**Summary of formation energies across crystals of space group P-6m2 that contain gold**

I've put the formation energies of 16 crystals of space group P-6m2 that contain gold into the table below. The figures come from r2SCAN calculations run in GPAW. Unlike the other values, the mean atomic mass does not depend on the calculations, only on the formula.

| crystal | mean atomic mass (u) | formation energy (eV/atom) |
|---|---|---|
| Al2AgAuO4 | 52.9 | -2.10 |
| Ba2CuAuAs2 | 114.2 | -0.97 |
| Mg2AlGaAu4 | 116.6 | -0.50 |
| InCuAu | 125.1 | -0.04 |
| CuAu2Sn3 | 135.6 | -0.10 |
| KIn6Au4 | 137.8 | -0.35 |
| NaAuHg | 140.2 | -0.28 |
| RbIn6Au4 | 142.0 | -0.34 |
| AgAu2Sn3 | 143.0 | -0.07 |
| In2Ag3Au3 | 143.0 | -0.12 |
| Ag3Au3Sn2 | 144.0 | -0.01 |
| CuAu2Sn | 144.0 | 0.05 |
| Au2PdSn | 154.8 | -0.01 |
| AgAu2Sn | 155.1 | 0.00 |
| Au2PdPt | 173.9 | 0.00 |
| Au2SnBi | 180.4 | -0.06 |

In most cases a higher mean atomic mass goes with a higher formation energy, although there are exceptions. Take Au2SnBi and CuAu2Sn, which do not fit: the mean atomic mass of Au2SnBi is higher (180.4 u, against 144.0 u for CuAu2Sn), whilst its formation energy is lower (-0.06 eV/atom, against 0.05 eV/atom). Split the table into the 7 crystals that contain tin and the rest, and the mean formation energy is -0.03 eV/atom in the first group and -0.52 eV/atom in the second.